Computed work function and density of states near the Fermi level across films with (11-20) faces

Calculations with LDA in VASP 6.6.1 give the work function and density of states near the Fermi level of 17 films with (11-20) faces, collected in the table below. These values rest on structures that had already been relaxed with a different method, PBEsol.

<table>
<tr><th>crystal</th><th>crystal structure</th><th>film</th><th>work function (eV)</th><th>DOS within 0.2 eV of the Fermi level (states/eV per atom)</th></tr>
<tr><td>Cr2SbTe(11-20)</td><td>P-6m2</td><td>4.0 Å</td><td>4.76</td><td>0.67</td></tr>
<tr><td>TiS(11-20)</td><td>WC type</td><td>11.3 Å</td><td>3.90</td><td>0.86</td></tr>
<tr><td>Re3N(11-20)</td><td>P-6m2</td><td>7.0 Å</td><td>5.03</td><td>0.79</td></tr>
<tr><td>HfTiC(11-20)</td><td>R3m</td><td>7.9 Å</td><td>3.37</td><td>0.92</td></tr>
<tr><td>MoP(11-20)</td><td>WC type</td><td>11.2 Å</td><td>4.83</td><td>0.74</td></tr>
<tr><td>Al2PN(11-20)</td><td>R-3m</td><td>4.7 Å</td><td>4.98</td><td>0.32</td></tr>
<tr><td>CoPt(11-20)</td><td>WC type</td><td>8.0 Å</td><td>5.39</td><td>1.46</td></tr>
<tr><td>CoNi(11-20)</td><td>WC type</td><td>6.1 Å</td><td>4.86</td><td>1.49</td></tr>
<tr><td>Ni2SbAs(11-20)</td><td>P-6m2</td><td>11.3 Å</td><td>5.00</td><td>0.59</td></tr>
<tr><td>InBiSbAs(11-20)</td><td>R3m</td><td>4.1 Å</td><td>4.44</td><td>0.37</td></tr>
<tr><td>Si3C(11-20)</td><td>P3m1</td><td>10.1 Å</td><td>4.81</td><td>0.18</td></tr>
<tr><td>PtTeSe(11-20)</td><td>P3m1</td><td>7.8 Å</td><td>5.27</td><td>0.67</td></tr>
<tr><td>MnBi(11-20)</td><td>NiAs type</td><td>4.2 Å</td><td>4.39</td><td>0.80</td></tr>
<tr><td>NiCu(11-20)</td><td>WC type</td><td>6.2 Å</td><td>4.91</td><td>1.24</td></tr>
<tr><td>Sr2N(11-20)</td><td>R-3m</td><td>5.7 Å</td><td>2.48</td><td>0.63</td></tr>
<tr><td>IrRu(11-20)</td><td>WC type</td><td>9.5 Å</td><td>5.08</td><td>1.38</td></tr>
<tr><td>RuMo(11-20)</td><td>WC type</td><td>5.5 Å</td><td>4.66</td><td>1.15</td></tr>
</table>

No clear pattern links work function and density of states near the Fermi level among these crystals. Re3N(11-20) and IrRu(11-20) have nearly the same work function, 5.03 eV and 5.08 eV, but clearly different densities of states near the Fermi level: 0.79 states/eV per atom and 1.38 states/eV per atom. CoPt(11-20) tops the list for work function with 5.39 eV, while Sr2N(11-20) comes last with 2.48 eV.